The table gives calculated distance to the site's neighbours and maximum gap near the Fermi level for 15 point defects in crystals that contain titanium. The calculations were done in VASP 6.6.1 at the PBEsol level.

```
crystal     crystal structure                                           defect  mean distance to neighbours (Å)  max. gap near the Fermi level (eV)
TiPtSn           half-Heusler                       Ta-doped, cell of 24 atoms                             2.65                                0.86
BaTiO3                    R3m                                         14.3% La                             2.73                                1.96
ZrTi2Pb3O9                 Pm                                          11.1% N                             2.11                                1.77
Ti3SiO8                 P-4m2                        N-doped, cell of 24 atoms                             1.87                                2.13
CdTiO3                    R-3                                          8.33% N                             1.98                                2.03
TiSiC2                 P6_3mc                        N-doped, cell of 32 atoms                             1.92                                0.87
MgTiIn2N4               P-6m2                       Ge-doped, cell of 32 atoms                             1.90                                0.39
ZrTiO4                     Cm                                            25% V                             1.91                                1.92
Zr2HfTiO8                  Pm                        N-doped, cell of 24 atoms                             2.03                                2.33
Ba2TiPbO6               Fm-3m                       Rb-doped, cell of 30 atoms                             2.97                                1.46
PbTiO3                   Cmm2  25% In, −0.5% biaxial strain in the (110) plane                             2.11                                1.82
MgTiBi2S6                  R3                       Zn-doped, cell of 30 atoms                             2.56                                0.77
BaSrTi2O6                P4mm                       Ni-doped, cell of 40 atoms                             1.92                                0.64
SrTiO3                   Amm2                                         16.7% Nb                             1.97                                1.99
Ba2TiSnO6               Fm-3m                       Bi-doped, cell of 40 atoms                             2.17                                0.69
```

For these crystals, the maximum gap near the Fermi level does not follow the distance to the site's neighbours in any obvious way.